Defect formation energy and maximum gap near the Fermi level for a set of point defects in crystals that contain tin

All entries are calculated values: the defect formation energy and maximum gap near the Fermi level of 11 point defects in crystals that contain tin, computed with LDA using CP2K.

```
crystal,crystal structure,defect,defect formation energy (eV),max. gap near the Fermi level (eV)
TiSnSe2S2,P3m1,"Ti vacancy, cell of 23 atoms",5.435,0.6
ZrSn3O8,Immm,"O vacancy (site 1 of 3), cell of 23 atoms",4.763,0.6
SiGe2SnO8,P2,"O vacancy (site 4 of 4), cell of 23 atoms",4.451,2.0
SnS2,CdI2 type,"S-on-Sn antisite, +1% biaxial strain in the (0001) plane, cell of 27 atoms",3.169,0.7
ZrSnSe2S2,P3m1,"Sn vacancy, cell of 23 atoms",2.870,0.4
Sn2I3Br,P3m1,"Sn vacancy (next to 6 I), cell of 23 atoms",2.191,1.6
SnSeS,R3m,"S-on-Sn antisite (site 1 of 2), cell of 24 atoms",1.955,0.3
TiSnS4,P3m1,"S-on-Sn antisite, cell of 24 atoms",1.844,0.3
Cd6SnO8,Fm-3m,"Sn interstitial, cell of 31 atoms",1.155,0.5
Cu2ZnSnS4,I-42m,"Cu vacancy, cell of 31 atoms",0.864,0.3
GeSn2Se5S,Cm,"Se-on-Ge antisite, cell of 36 atoms",0.691,0.2
```

A higher defect formation energy is, for most entries, accompanied by a larger maximum gap near the Fermi level. Compared with the Sn vacancy in Sn2I3Br, the Ti vacancy in TiSnSe2S2 combines a higher defect formation energy (5.435 eV versus 2.191 eV) with a smaller maximum gap near the Fermi level (0.6 eV versus 1.6 eV), contrary to the tendency stated above. The mean maximum gap near the Fermi level is 0.4 eV for the 7 crystals that contain sulfur and 1.2 eV for all other crystals in the table.

All defects considered are neutral. Their energies are given for exchange of atoms with the pure elements.